This file holds volume per atom, bulk modulus and formation energy for 9 crystals of three elements. The values come from LDA calculations run in VASP 6.6.1.

```
crystal      structure  volume per atom (Å³)  bulk modulus (GPa)  formation energy (eV/atom)
AlNi4Ge3         Im-3m                 11.97                 171                       -0.27
RhRu3N           Pm-3m                 12.11                 338                        0.16
Al2CoIr         P4/mmm                 12.13                 232                       -0.83
Ni2AgSn        Heusler                 13.71                 175                       -0.11
Al2AsP           P-6m2                 16.68                 103                       -0.35
AuSiAs    half-Heusler                 19.12                 114                        0.19
Si4GeSn5          Imm2                 26.54                  63                        0.11
ZnCdTe2          P-4m2                 29.99                  50                       -0.36
In2SbAs          P-4m2                 30.54                  52                       -0.12
```

The highest formation energy belongs to AuSiAs (0.19 eV/atom). The lowest formation energy belongs to Al2CoIr (-0.83 eV/atom). Knowing the formation energy of a crystal here does not help predict its bulk modulus.